Crystals of three elements: volume per atom, formation energy and minimum optical phonon frequency

The table below covers 12 crystals of three elements. The volume per atom, formation energy and minimum optical phonon frequency in it were calculated with MACE-MPA-0, using MACE. The mean atomic mass is set by the formula alone, and the calculations don't enter into it.

```
crystal          volume per atom (Å³)  mean atomic mass (u)  formation energy (eV/atom)  min. optical phonon at Γ (cm⁻¹)
BeAu4S6 (R-3m)                  23.06                 89.93                       −0.03                          −199.99
TaW6N7 (R-3)                    10.56                 98.72                       −0.14                          −222.73
HfCoSi4 (Amm2)                  14.10                 58.29                       −0.24                          −104.54
Pd2TeSe3 (P2_1)                 21.61                 96.23                       −0.29                            54.50
LiBSe2 (R3m)                    18.68                 43.92                       −0.31                            73.80
V3InN4 (Pm-3m)                  10.24                 40.46                       −0.39                          −163.64
AgPbI3 (Cmcm)                   37.55                139.15                       −0.55                           −34.93
Zr2SiGe (Pmmm)                  18.74                 70.79                       −0.58                            78.25
Ca2GeO4 (Pbam)                  12.27                 30.97                       −2.60                           −46.18
La4Si3O12 (R-3)                 11.13                 43.78                       −3.20                          −130.99
Y5Al3O12 (P-1)                  11.56                 35.87                       −3.44                           107.06
YScO3 (R3c)                     13.21                 36.37                       −3.67                           159.67
```

A crystal with a higher minimum optical phonon frequency here usually has a lower formation energy, though it isn't a strict rule. Not every crystal fits, though. LiBSe2 has a minimum optical phonon frequency of 73.80 cm⁻¹ against −130.99 cm⁻¹ for La4Si3O12, but its formation energy, at −0.31 eV/atom, is higher than the −3.20 eV/atom of La4Si3O12. Among these crystals, YScO3 has the highest minimum optical phonon frequency, 159.67 cm⁻¹, while TaW6N7 has the lowest, −222.73 cm⁻¹. One thing to keep in mind when reading the table: the negative phonon frequencies are really imaginary frequencies, and they mean the structure is not stable as it stands.